**Crystals of 5 elements: density and mean nearest-neighbour distance**

Using UPET 0.3.1 at the PET-OMat-S level, we calculated the density and mean nearest-neighbour distance of 10 crystals of 5 elements. The values are listed below. The mean atomic mass needs no calculation, since it follows from the formula alone.

```
crystal        structure  density (g/cm³)  mean nearest-neighbour distance (Å)  mean atomic mass (u)
Cs2LiSbI5Br           Pm             4.00                                 3.08                 110.9
NiPdPt2Ir4Si8         Cm            11.07                                 2.40                  96.8
Al2Ga2SbAs2P          P2             4.21                                 2.47                  62.0
Al5GaSb2As3P          Pm             3.87                                 2.50                  58.7
ZnCdCu4Sn2S8       P-42m             4.57                                 2.36                  57.9
CsPbHCO3           P-6m2             5.13                                 1.89                  57.3
Al2B4Sb2As3P          Cm             4.52                                 2.19                  49.7
Hf4TiSi2SnO16      P-4m2             6.92                                 1.82                  49.7
Na12CuAgAu2O8       Amm2             3.66                                 2.15                  40.4
BaCo2AsPO8            R3             4.72                                 1.81                  37.6
```

Of the crystals in the table, Cs2LiSbI5Br has the largest mean nearest-neighbour distance (3.08 Å) and BaCo2AsPO8 the smallest mean nearest-neighbour distance (1.81 Å). The mean atomic mass and the mean nearest-neighbour distance broadly move together. A crystal with a higher mean atomic mass will usually have a larger mean nearest-neighbour distance, though not always. Compare NiPdPt2Ir4Si8 with Al5GaSb2As3P: NiPdPt2Ir4Si8 has the higher mean atomic mass (96.8 u against 58.7 u) but the smaller mean nearest-neighbour distance (2.40 Å against 2.50 Å).